# Data: formation energy and net spin moment per atom of crystals of three elements

Below are formation energy and net spin moment per atom for 11 crystals of three elements. The values were computed with PBE+U, using VASP 6.6.1. Mean atomic mass: from the formula, not from the calculations.

| crystal | structure | formation energy (eV/atom) | mean atomic mass (u) | net moment per atom (μB) |
|---|---|---|---|---|
| GdAlAg | P2_1/m | −0.39 | 97.4 | 0.00 |
| EuPdPb | Pnma | −0.60 | 155.2 | 2.38 |
| CoCu4O3 | Ima2 | −0.61 | 45.1 | 0.38 |
| CdNi2O4 | I4_1/amd | −1.10 | 42.0 | 0.29 |
| MnAs2O4 | P4_2/mbc | −1.76 | 38.4 | 0.00 |
| Cs3Mn8O17 | C2/m | −1.79 | 39.7 | 0.89 |
| V3ZnO6 | Cmmm | −2.14 | 31.4 | 0.50 |
| V3Pb2O9 | Cc | −2.20 | 50.8 | 0.07 |
| Al2Fe3O6 | Pnnm | −2.24 | 28.9 | 0.00 |
| MgMn2F10 | C2 | −2.74 | 24.9 | 0.46 |
| Gd3ReO7 | Cmcm | −3.28 | 70.0 | 2.05 |

No clear connection between mean atomic mass and net spin moment per atom is apparent here.